### Computed transverse speed of sound, longitudinal speed of sound, minimum optical phonon frequency and elastic constant C11 for a set of crystals that contain carbon

For 11 crystals that contain carbon, the transverse speed of sound, longitudinal speed of sound, minimum optical phonon frequency and elastic constant C11 were calculated with PET-MAD-S 1.6. The program used was UPET. The table below shows the results.

| crystal | structure | transverse speed of sound (km/s) | longitudinal speed of sound (km/s) | min. optical phonon at Γ (cm⁻¹) | C11 (GPa) |
|---|---|---|---|---|---|
| ZrTa5CN5 | P3m1 | 3.62 | 6.03 | 65.3 | 501 |
| Nb5MoP3C3 | P3m1 | 3.92 | 7.27 | 70.0 | 353 |
| TaNb2CN2 | P3m1 | 4.27 | 7.09 | 120.2 | 505 |
| Si3SnC4 | P-43m | 5.92 | 9.46 | 231.7 | 333 |
| Zr2Hf2PC3 | R-3m | 3.91 | 6.46 | 83.4 | 366 |
| Zr2HfCN2 | I4/mmm | 4.09 | 6.74 | 143.9 | 402 |
| Ti3Al2WC2 | P3m1 | 4.34 | 7.00 | 86.8 | 292 |
| Si5Ge6C | P3m1 | 3.56 | 6.13 | 49.4 | 153 |
| Hf3C2N | I4/mmm | 3.63 | 5.89 | 113.4 | 438 |
| Si7PbC8 | P3m1 | 5.61 | 9.11 | 61.2 | 404 |
| Zr2HfCN2 | P3m1 | 4.04 | 6.70 | 114.5 | 398 |

Of all crystals in the table, Si3SnC4 has the highest longitudinal speed of sound and Hf3C2N the lowest. The table shows a tendency for the longitudinal speed of sound to increase with the transverse speed of sound. Some crystals do not fit this tendency. Zr2HfCN2 (I4/mmm) and Nb5MoP3C3 do not follow this tendency. Zr2HfCN2 (I4/mmm) has the higher transverse speed of sound (4.09 km/s against 3.92 km/s), but its longitudinal speed of sound is lower (6.74 km/s against 7.27 km/s). The mean longitudinal speed of sound is 8.23 km/s for the 3 crystals that contain silicon and 6.65 km/s for the crystals that do not.

This type of calculation does not establish that all of these crystals can be made, and some of them have never existed outside calculations.